**Calculated Fermi velocity and entropy at 298 K of crystals with the rock-salt structure**

In this experiment the Fermi velocity and entropy at 298 K of 6 crystals with the rock-salt structure were computed with PBE, and Quantum ESPRESSO 7.5 was used for all runs. The table collects the results.

| crystal | mean Fermi velocity (×10⁵ m/s) | entropy at 298 K (J/(K·mol of atoms)) |
|---|---|---|
| NiH | 4.09 | 17.93 |
| NbC | 8.02 | 18.38 |
| ScS | 7.12 | 27.78 |
| YS | 8.56 | 31.27 |
| InP | 7.12 | 38.68 |
| InTe | 9.33 | 52.13 |

The entropy at 298 K spans from 17.93 J/(K·mol of atoms) for NiH to 52.13 J/(K·mol of atoms) for InTe. Crystals with a higher Fermi velocity tend to have a higher entropy at 298 K as well. Compare NbC with InP: although NbC has the higher Fermi velocity, 8.02 ×10⁵ m/s as opposed to 7.12 ×10⁵ m/s, its entropy at 298 K (18.38 J/(K·mol of atoms)) is lower than that of InP (38.68 J/(K·mol of atoms)).